# Calculated ionisation energy, surface energy and electron affinity of films that contain cadmium

Using GPAW 26.7.0, the ionisation energy, surface energy and electron affinity were calculated at the PBEsol level for 6 films that contain cadmium, and the values are summarised in the following table.

| crystal | crystal structure | film | ionisation energy (eV) | surface energy (J/m²) | electron affinity (eV) |
|---|---|---|---|---|---|
| BaCdPF(100) | P4/nmm | 6.4 Å | 3.74 | 0.748 | 3.01 |
| Cd2SeS(100) | Pmn2_1 | 8.4 Å | 5.84 | 0.372 | 4.34 |
| CdS(10-10) | wurtzite | 7.1 Å | 5.92 | 0.381 | 4.35 |
| CdGeN2(11-20) | P3m1 | 9.9 Å | 5.01 | 0.678 | 4.89 |
| CdPbS2(10-10) | R-3m | 6.9 Å | 5.50 | 0.508 | 4.35 |
| ZnCd3Se3S(010) | Cm | 4.2 Å | 5.98 | 0.270 | 3.66 |

A higher surface energy is, on the whole, accompanied by a lower ionisation energy. The comparison of CdS(10-10) with Cd2SeS(100) runs counter to this trend. Although CdS(10-10) has the higher surface energy of the two (0.381 J/m² against 0.372 J/m²), its ionisation energy is higher (5.92 eV against 5.84 eV). Of the crystals considered, ZnCd3Se3S(010) has the highest ionisation energy, at 5.98 eV, whereas BaCdPF(100), at 3.74 eV, has the lowest.